# Table of formation energy, volume per atom and density of states near the Fermi level for crystals that contain silicon

Using SIESTA and vdW-DF-cx, the formation energy, volume per atom and density of states near the Fermi level were calculated for 9 crystals that contain silicon, as listed in the table below. Keep in mind that the mean atomic mass comes straight from the formula, not from the calculations.

| crystal | structure | formation energy (eV/atom) | volume per atom (Å³) | mean atomic mass (u) | DOS within 0.2 eV of the Fermi level (states/eV per atom) |
|---|---|---|---|---|---|
| HfWSi4 | Amm2 | -0.2564 | 15.1 | 79.1 | 0.45 |
| TiPd3Si3Ge | Pm | -0.4524 | 15.3 | 65.5 | 0.50 |
| Si3SnPbC3 | R3m | 0.0111 | 15.3 | 55.8 | 0.23 |
| Ga4SiPb | R3m | 0.1332 | 21.7 | 85.7 | 0.44 |
| VSi2 | P6_422 | -0.5330 | 12.7 | 35.7 | 0.58 |
| CoPt3Si2Ge2 | Pm | -0.5108 | 15.0 | 105.7 | 0.31 |
| Ti3TaSi4 | Pm | -0.7402 | 14.8 | 54.6 | 0.48 |
| Ti2NbMoSi4 | Pmm2 | -0.4394 | 14.9 | 49.6 | 0.49 |
| SiSn3Pb | R3m | 0.2076 | 33.7 | 118.3 | 0.15 |

A higher formation energy tends to come with a larger volume per atom in this table. HfWSi4 does not fit this tendency. Its formation energy is higher than that of TiPd3Si3Ge (-0.2564 eV/atom against -0.4524 eV/atom), yet its volume per atom is smaller (15.1 Å³ against 15.3 Å³). Of all the crystals listed, SiSn3Pb comes out with the highest formation energy (0.2076 eV/atom), while Ti3TaSi4 has the lowest (-0.7402 eV/atom). Averaged over the 3 crystals that contain lead, the formation energy is 0.1173 eV/atom. For the rest it is -0.4887 eV/atom.